Listed here are 6 films that contain oxygen with their surface energy, electron affinity, band gap and mean nearest-neighbour distance. These are calculated values, obtained with PBEsol in VASP, not measurements.

| crystal | crystal structure | film | surface energy (J/m²) | electron affinity (eV) | band gap (eV) | mean nearest-neighbour distance (Å) |
|---|---|---|---|---|---|---|
| BaTeO3(001) | P2_1/m | 6.8 Å | 0.17 | 1.50 | 3.662 | 2.055 |
| SiO2(001) | rutile | 9.4 Å | 2.93 | 4.24 | 2.449 | 1.720 |
| GeSnO4(100) | P-42_1m | 6.9 Å | 1.10 | 6.23 | 1.812 | 1.891 |
| Mg3ZnO4(010) | C2/m | 6.0 Å | 2.06 | 3.31 | 1.512 | 1.994 |
| AlAgO2(010) | Pna2_1 | 6.9 Å | 1.43 | 5.05 | 0.889 | 1.855 |
| VSnO4(100) | Cmmm | 13.0 Å | 0.94 | 6.33 | 0.249 | 1.902 |

- Broadly, the band gap moves against the electron affinity: a larger electron affinity mostly goes with a smaller band gap.
- One exception is SiO2(001). Its electron affinity is larger than that of Mg3ZnO4(010) (4.24 eV against 3.31 eV), yet its band gap is larger (2.449 eV against 1.512 eV).
- The largest band gap in the table belongs to BaTeO3(001) (3.662 eV). The smallest band gap belongs to VSnO4(100) (0.249 eV).